## Change in volume per atom and maximum atomic spin moment across point defects in crystals that contain tantalum

Here we give calculated change in volume per atom and maximum atomic spin moment for 8 point defects in crystals that contain tantalum. All values come from r2SCAN runs in VASP 6.6.1.

| crystal | crystal structure | defect | change in volume (%) | max. spin moment of an atom (μB) |
|---|---|---|---|---|
| Ta2O5 | C2/m | 25% Sn | 13.65 | 0.464 |
| La2TaNbO8 | C2 | Sr-doped, cell of 24 atoms | 0.63 | 0.091 |
| Li2TaSbO6 | R3 | Ti-doped, cell of 40 atoms | −0.50 | 0.190 |
| TaNbO5 | P2/m | 5% As | −0.67 | 0.398 |
| TaRuSb | half-Heusler | Mn-doped, cell of 24 atoms | −0.78 | 1.483 |
| TiTa2MoC2 | P3m1 | Mn-doped, cell of 24 atoms | −0.79 | 3.145 |
| Y2TaNbO8 | C2 | Zr-doped, cell of 24 atoms | −2.51 | 0.719 |
| YTaO4 | C2/c | 25% Ti | −3.66 | 0.903 |

- Across the table, change in volume per atom and maximum atomic spin moment mostly move in opposite directions, a larger change in volume per atom usually meaning a smaller maximum atomic spin moment.
- Despite a change in volume per atom of 13.65 %, larger than the −0.50 % of Ti-doped Li2TaSbO6, Ta2O5 with 25% Sn has a maximum atomic spin moment of 0.464 μB, which is larger than the 0.190 μB of Ti-doped Li2TaSbO6.
- The largest change in volume per atom in the table belongs to Ta2O5 with 25% Sn (13.65 %), the smallest to YTaO4 with 25% Ti (−3.66 %).